## Crystals of space group P2 that contain silicon: band gap and formation energy from calculation

The table lists the calculated band gap and formation energy of 16 crystals of space group P2 that contain silicon, obtained at the PBEsol level with Quantum ESPRESSO. The average atomic mass came from the formula alone, not from the calculations. Whether every one of these crystals could be made was not something the calculations could answer. Some were known only on paper.

| crystal | mean atomic mass (u) | band gap (eV) | formation energy (eV/atom) |
|---|---|---|---|
| WMoSi4 | 65.36 | 0.00 | −0.48 |
| HfTiWSi6 | 64.30 | 0.00 | −0.56 |
| ZrTaMoSi6 | 59.63 | 0.00 | −0.58 |
| ZrTiTaSi6 | 54.28 | 0.00 | −0.62 |
| Zr2TiTaSi8 | 53.00 | 0.00 | −0.63 |
| ZrTiNb4Si12 | 47.10 | 0.00 | −0.66 |
| ZrHfCoNi3Si4 | 61.71 | 0.00 | −0.84 |
| SiGeSnO6 | 35.05 | 2.93 | −1.91 |
| Si2GeSnO8 | 31.29 | 2.87 | −2.17 |
| NbSiGeO6 | 32.18 | 0.00 | −2.18 |
| SiGeO4 | 27.45 | 4.07 | −2.26 |
| Si3SnO8 | 27.58 | 3.75 | −2.42 |
| HfSiGeSnO8 | 43.83 | 2.48 | −2.44 |
| HfSiSnO6 | 46.81 | 3.51 | −2.48 |
| ZrHfSiGeO8 | 41.54 | 4.18 | −2.93 |
| Zr2HfSi3O12 | 35.40 | 4.79 | −3.05 |

The formation energy and the band gap tended to move in opposite directions in this table. A counterexample came from SiGeSnO6 and NbSiGeO6: with −1.91 eV/atom the formation energy of SiGeSnO6 was higher than the −2.18 eV/atom of NbSiGeO6, but its band gap of 2.93 eV was larger than 0.00 eV. Although the formation energy of Si2GeSnO8 (−2.17 eV/atom) was close to that of NbSiGeO6 (−2.18 eV/atom), their band gaps differed markedly, at 2.87 eV and 0.00 eV. At one end of the range was WMoSi4, with a formation energy of −0.48 eV/atom. At the other was Zr2HfSi3O12, with −3.05 eV/atom.